A table of mean nearest-neighbour distance, work function and density of states near the Fermi level for films with (010) faces that contain nickel

The table below gives the mean nearest-neighbour distance, work function and density of states near the Fermi level for 10 films with (010) faces that contain nickel. All numbers come from PBEsol calculations run in VASP.

```
crystal	crystal structure	film	mean nearest-neighbour distance (Å)	work function (eV)	DOS within 0.2 eV of the Fermi level (states/eV per atom)
HfNi(010)	Cmcm	9.7 Å	2.597	3.9	0.7
Zr2ZnAl2Ni(010)	C2/m	5.7 Å	2.559	4.2	0.8
ZrTiNiSi3(010)	Amm2	7.4 Å	2.399	4.3	0.7
TiNiSi(010)	Pnma	3.6 Å	2.328	4.5	0.9
CoNiSiGe(010)	P2_1/m	9.8 Å	2.254	4.7	0.5
Fe2NiCu3(010)	–	11 Å, Fe at the surface	2.473	4.7	0.8
NiCu2Sn(010)	P2_1/m	6.4 Å	2.551	4.7	0.5
NiPdSi2(010)	Pmmn	9.9 Å	2.352	4.8	0.4
Al3NiRu2(010)	Cmmm	18.5 Å	2.516	4.8	0.4
NiAs2(010)	Pnnm	8.6 Å	2.301	4.9	0.5
```

The columns for density of states near the Fermi level and work function show a trend. The work function mostly decreases as the density of states near the Fermi level increases. Comparing TiNiSi(010) and HfNi(010) shows an exception. The density of states near the Fermi level is higher for TiNiSi(010) (0.9 states/eV per atom) than for HfNi(010) (0.7 states/eV per atom). The work function, however, is larger for TiNiSi(010) (4.5 eV) than for HfNi(010) (3.9 eV). Fe2NiCu3(010) and ZrTiNiSi3(010) are another exception. Fe2NiCu3(010) has the higher density of states near the Fermi level, with 0.8 states/eV per atom against 0.7 states/eV per atom. Still, its work function of 4.7 eV is larger than the 4.3 eV of ZrTiNiSi3(010). Among these crystals, the work function is largest for NiAs2(010), with 4.9 eV. It is smallest for HfNi(010), with 3.9 eV.